## Calculated density and volume per atom of crystals that contain zinc

This memo covers 10 crystals that contain zinc. Their density and volume per atom were calculated with the unnamed plane-wave code using PBE, and the results are tabulated below. Unlike the other columns, the mean atomic mass is fixed by the formula and not calculated. Densities from PBE are usually a little low, as the volumes it gives are slightly larger than measured.

```
crystal	density (g/cm³)	mean atomic mass (u)	volume per atom (Å³)
Zn4SO3 (P-43m)	5.06	43	14.00
Zn5S3O2 (Imm2)	4.54	46	16.63
ZnBrF (P4/nmm)	4.94	55	18.40
Zn2Se3 (R-3m)	6.02	74	20.28
Zn3BiO (P-62m)	6.56	84	21.31
Zn2CdS3 (P3m1)	4.26	57	22.02
ZnCd3SO (P4/mmm)	5.40	75	23.10
Zn2Cd3S5 (I-4m2)	4.43	63	23.54
ZnCd2SeS2 (P-6m2)	4.77	72	25.12
ZnBe2Te5 (P-42m)	5.13	90	29.20
```

The data suggest that the mean atomic mass is generally higher for crystals with a larger volume per atom. This does not hold for every pair. Zn2Cd3S5 has the larger volume per atom (23.54 Å³ against 21.31 Å³ for Zn3BiO), yet its mean atomic mass is lower: 63 u against 84 u. The volume per atom ranges from 14.00 Å³ for Zn4SO3 to 29.20 Å³ for ZnBe2Te5.